### Results for crystals that contain silicon: formation energy, electron–phonon coupling constant and bulk modulus

Here we look at 7 crystals that contain silicon. For each one the table gives formation energy, electron–phonon coupling constant and bulk modulus, calculated with PBEsol using the unnamed code.

| crystal | structure | formation energy (eV/atom) | electron–phonon coupling λ | bulk modulus (GPa) |
|---|---|---|---|---|
| TaSiC2 | R-3m | 0.0567 | 0.5 | 292.8 |
| W2SiB | P-6m2 | -0.0954 | 0.8 | 268.7 |
| MoSiGe | I4mm | -0.3996 | 0.1 | 198.5 |
| Hf2TiSi3 | P-3m1 | -0.5641 | 0.1 | 122.1 |
| ZrTaSi | Ima2 | -0.6960 | 0.4 | 176.2 |
| PtIrSi2 | Pmc2_1 | -0.7906 | 0.3 | 218.2 |
| Zr2TaSi2 | P4/mbm | -0.9064 | 0.2 | 168.4 |

On the whole, a higher bulk modulus goes with a larger electron–phonon coupling constant in this table. A few crystals may not follow this. MoSiGe and Zr2TaSi2 go against this tendency. MoSiGe has the higher bulk modulus of the two (198.5 GPa and 168.4 GPa), but its electron–phonon coupling constant of 0.1 is smaller than that of Zr2TaSi2, which is 0.2.